# Crystals of space group Pmmn: band gaps

Below are the band gaps of 8 crystals of space group Pmmn. They come from r2SCAN calculations in the unnamed plane-wave code. Mean atomic masses are taken from the formula alone.

```
crystal  mean atomic mass (u)  band gap (eV)
CsNO3                      39            3.7
CrBrO                      49            2.2
NiSi                       43            0.0
ZrBrN                      62            2.2
Ta2O5                      63            2.9
InSb                      118            0.0
AlCu3                      54            0.0
CrN                        33            0.3
```

For the 3 crystals that contain oxygen, the band gap averages 2.9 eV. The remaining crystals average 0.5 eV. In this table, band gap and mean atomic mass show no clear relation.